Here you will find 11 crystals of four elements, each with its Debye temperature, shear modulus and volume per atom as calculated in MACE at the MACE-MPA-0 level.

```
crystal,structure,elastic Debye temperature (K),shear modulus (GPa),volume per atom (Å³)
MgSnPb2Te4,P2/m,179,20.11,32.639
Sc2FeGe2Sn4,I4/mmm,128,7.21,21.705
HfTiNbN3,Cmmm,530,114.37,10.833
SrZrSeO2,P4/mmm,395,50.76,19.487
PtRu3Si3Ge,Pm,432,94.68,14.426
CaCd2C3N6,C2/m,349,23.86,14.168
Y2MnCo2Ni,Pmma,299,36.09,15.819
Si12GeSnC10,Amm2,735,96.36,12.121
LaTa2AlO8,Cm,275,24.57,14.816
InBAsP,Pm,266,22.57,19.473
Al6As3PN2,P31m,407,35.18,17.580
```

The Debye temperature ranges from 128 K for Sc2FeGe2Sn4 up to 735 K for Si12GeSnC10. A higher Debye temperature tends to come with a higher shear modulus in this table. CaCd2C3N6 and Y2MnCo2Ni go against this: CaCd2C3N6 has a Debye temperature of 349 K and Y2MnCo2Ni one of 299 K, but the shear modulus is 23.86 GPa for CaCd2C3N6 and 36.09 GPa for Y2MnCo2Ni, so that of CaCd2C3N6 is lower.